### Crystals of space group P-4m2 and their density, minimum optical phonon frequency and isotopically pure lattice thermal conductivity at 300 K

The table below lists density, minimum optical phonon frequency and isotopically pure lattice thermal conductivity at 300 K for 7 crystals of space group P-4m2. All values were calculated with PET-MAD-S 1.6 in UPET 0.3.1.

| crystal | density (g/cm³) | min. optical phonon at Γ (cm⁻¹) | lattice thermal conductivity at 300 K, single isotopes (W/(m K)) |
|---|---|---|---|
| CdHgS2 | 6.072 | 27.54 | 1.03 |
| AlInAs2 | 4.745 | 76.83 | 25.62 |
| ZnCdO2 | 6.298 | 101.43 | 21.86 |
| Si3Ge | 3.138 | 138.75 | 94.15 |
| MgZnO2 | 4.275 | 188.37 | 44.79 |
| ScGaN2 | 4.592 | 208.98 | 67.54 |
| InBN2 | 6.413 | 244.41 | 30.78 |

Crystals with a higher density mostly have a lower isotopically pure lattice thermal conductivity at 300 K. It is a tendency, not a strict rule. Compare InBN2 with CdHgS2. InBN2 has the higher density of the two, 6.413 g/cm³ against 6.072 g/cm³. Its isotopically pure lattice thermal conductivity at 300 K is still higher, 30.78 W/(m K) against 1.03 W/(m K). The density of InBN2 is the highest here, 6.413 g/cm³. The density of Si3Ge is the lowest, 3.138 g/cm³.